## Point defects in crystals that contain selenium: substitution energy and change in volume per atom

Calculations with PET-OMat-S in UPET give the substitution energy and change in volume per atom for the 8 point defects in crystals that contain selenium in the table below.

| crystal | crystal structure | defect | substitution energy (eV) | change in volume (%) |
|---|---|---|---|---|
| PbSe | rock salt | Pd-doped, cell of 32 atoms | 1.859 | -2.827 |
| Cd5Te2SeS2 | R3m | Br-doped, cell of 30 atoms | -0.394 | 0.230 |
| Y4Te4SeS | Imm2 | I-doped, cell of 30 atoms | -0.060 | 0.292 |
| ZnCd2HgSe4 | Cm | Ag-doped, cell of 32 atoms | 0.422 | -0.689 |
| Mg2Zn2SeS3 | P3m1 | Br-doped, +1.6% biaxial strain in the (0001) plane, cell of 32 atoms | 0.815 | 0.840 |
| CdSe | wurtzite | V-doped, cell of 36 atoms | 0.992 | -0.817 |
| SnPbSeS | Pmm2 | Sb-doped, cell of 32 atoms | 1.549 | 1.037 |
| Cd6Te2SeS3 | P3m1 | I-doped, cell of 36 atoms | 0.003 | 0.787 |

Of all the crystals in the table, Sb-doped SnPbSeS has the largest change in volume per atom, 1.037 %, and Pd-doped PbSe the smallest, -2.827 %. In this table, the substitution energy and the change in volume per atom show no clear relation to each other. If we take the 5 crystals that contain sulfur, their change in volume per atom averages 0.637 %. For the rest of the table the average is -1.444 %.

We consider neutral defects only, with energies for atoms exchanged with the pure elements.